On the formation energy and effective electron mass of crystals that contain potassium

Calculations with PBEsol in VASP yield the formation energy and effective electron mass of 19 crystals that contain potassium, which the table collects.

| crystal | structure | formation energy (eV/atom) | electron mass (mₑ) |
|---|---|---|---|
| Cs3KH4 | Pm-3m | −0.180 | 0.508 |
| KN3 | R-3m | −0.245 | 1.087 |
| KSeCN | Pbcm | −0.290 | 0.805 |
| KCrAs2S7 | C2 | −0.366 | 0.387 |
| K3Li3AsP | R3m | −0.452 | 0.197 |
| KTlTe | Pnma | −0.612 | 0.479 |
| K6InAuS4 | R-3 | −0.810 | 1.509 |
| CsK5S6 | Amm2 | −0.955 | 0.502 |
| KLiTaNbS6 | R3 | −0.960 | 0.494 |
| Cs5KS6 | Amm2 | −0.983 | 0.567 |
| KP2HO6 | R32 | −1.140 | 0.180 |
| K3SbO4 | I-43m | −1.560 | 0.472 |
| K3SbO3 | I-43m | −1.565 | 1.941 |
| K2Ag2SiGeO6 | C2 | −1.590 | 0.390 |
| K2MgO2 | Immm | −1.594 | 0.357 |
| K5ICl4 | R-3m | −1.901 | 0.417 |
| K3Ta2NbB2O12 | Amm2 | −2.687 | 0.582 |
| RbK2Ta3B2O12 | Amm2 | −2.713 | 0.542 |
| CsRb2KZr2F12 | P3m1 | −3.420 | 3.314 |

The formation energy ranges from −3.420 eV/atom for CsRb2KZr2F12 to −0.180 eV/atom for Cs3KH4. The table shows no clear relation between formation energy and effective electron mass. Similar formation energies, −1.560 eV/atom and −1.565 eV/atom, go with clearly different effective electron masses in K3SbO4 and K3SbO3: 0.472 mₑ and 1.941 mₑ.